Computed transverse speed of sound, volume per atom, longitudinal speed of sound and elastic constant C12 for a set of crystals that contain osmium

Using the unnamed code, we computed the transverse speed of sound, volume per atom, longitudinal speed of sound and elastic constant C12 of 11 crystals that contain osmium at the r2SCAN level. The results are listed in the table.

| crystal | structure | transverse speed of sound (km/s) | volume per atom (Å³) | longitudinal speed of sound (km/s) | C12 (GPa) |
|---|---|---|---|---|---|
| Ba2AlOsO6 | Fm-3m | 3.581 | 12.392 | 6.32 | 134.96 |
| Ba2GaOsO6 | Fm-3m | 3.319 | 12.808 | 5.99 | 131.20 |
| OsO3 | ReO3 type | 4.092 | 12.966 | 7.49 | 74.27 |
| Al2RhOs | Heusler | 3.562 | 13.314 | 6.21 | 143.47 |
| Ba2InOsO6 | Fm-3m | 3.283 | 13.970 | 5.87 | 98.78 |
| OsS2 | Pa-3 | 4.011 | 14.935 | 6.61 | 68.69 |
| ThOs2Ge2 | I4/mmm | 2.471 | 18.390 | 4.60 | 137.89 |
| ThOs2 | cubic Laves | 1.243 | 18.977 | 3.81 | 204.10 |
| OsPb | P2_13 | 1.605 | 19.086 | 3.43 | 123.25 |
| Ba2AlOsS6 | Fm-3m | 2.611 | 21.563 | 4.99 | 62.29 |
| Ba2AlOsSe6 | Fm-3m | 1.935 | 25.189 | 3.93 | 50.68 |

The highest transverse speed of sound in the table belongs to OsO3 (4.092 km/s) and the lowest transverse speed of sound to ThOs2 (1.243 km/s). In general, the transverse speed of sound increases with the longitudinal speed of sound, so that a higher longitudinal speed of sound mostly goes along with a higher transverse speed of sound.

Comparing ThOs2 and OsPb shows a deviation from this behaviour, since ThOs2 combines a higher longitudinal speed of sound (3.81 km/s against 3.43 km/s) with a transverse speed of sound that is lower (1.243 km/s against 1.605 km/s). Each step down the group in the series Ba2AlOsO6 3.581 km/s, Ba2AlOsS6 2.611 km/s, Ba2AlOsSe6 1.935 km/s is accompanied by a decrease in the transverse speed of sound. The mean transverse speed of sound is 3.569 km/s among the 4 crystals that contain oxygen and 2.491 km/s among the remaining ones.